**Calculated band gap and minimum optical phonon frequency for crystals of space group Pmmm that contain tin**

We calculated the band gap and minimum optical phonon frequency for 8 crystals of space group Pmmm that contain tin, using PBEsol in VASP 6.6.1, and collected the results in the table that follows.

| crystal | band gap (eV) | min. optical phonon at Γ (cm⁻¹) |
|---|---|---|
| CuAuPd4Sn2 | 0.0 | 56.1 |
| Ti2SiSnO8 | 1.3 | -209.6 |
| NiCuPd4Sn2 | 0.0 | 91.2 |
| GeSnO4 | 0.7 | 89.8 |
| Cu2AuPd6Sn3 | 0.0 | 54.4 |
| HfSiSn2O8 | 1.6 | 73.4 |
| Sn4TeSe2S | 0.0 | -87.0 |
| Ge3SnTe4 | 0.0 | -73.6 |

If you run down the column, NiCuPd4Sn2 has the highest minimum optical phonon frequency at 91.2 cm⁻¹, and Ti2SiSnO8 has the lowest at -209.6 cm⁻¹. Knowing the band gap of a crystal here doesn't tell you much about its minimum optical phonon frequency, since the two aren't related in any obvious way. The way these tables are set up, imaginary phonon frequencies appear as negative values, so a single negative entry is enough to say the structure isn't stable in this form.